**Comparing volume per atom and density across crystals with the rock-salt structure that contain sulfur**

The volume per atom and density shown below were not measured but calculated, with revPBE+D4 in the unnamed plane-wave code, for 7 crystals with the rock-salt structure that contain sulfur. The values of mean atomic mass are not outcomes of the calculations but follow from the formula of each crystal.

```
crystal  volume per atom (Å³)  density (g/cm³)  mean atomic mass (u)
MgS                      17.1            2.740                    28
MnS                      15.0            4.819                    43
ZrS                      17.3            5.906                    62
SnS                      23.9            5.249                    75
BaS                      32.7            4.298                    85
HgS                      20.5            9.418                   116
PbS                      26.2            7.585                   120
```

The mean atomic mass and the density generally go up together here: where the mean atomic mass is higher, the density is usually higher too. We should not expect the rule to hold for every pair. For BaS and ZrS, the mean atomic mass values are 85 u and 62 u, so BaS has the higher one, but the density values are 4.298 g/cm³ and 5.906 g/cm³, and the density of BaS is lower. The atoms of BaS weigh more than those of ZrS, yet BaS is less dense. The explanation lies in the space they occupy: each atom of BaS has 32.7 Å³, while in ZrS it has 17.3 Å³. Since density is mean atomic mass over volume per atom, the extra room outweighs the extra mass. Reading down the column, we find that the density is highest for HgS, at 9.418 g/cm³, and lowest for MgS, at 2.740 g/cm³.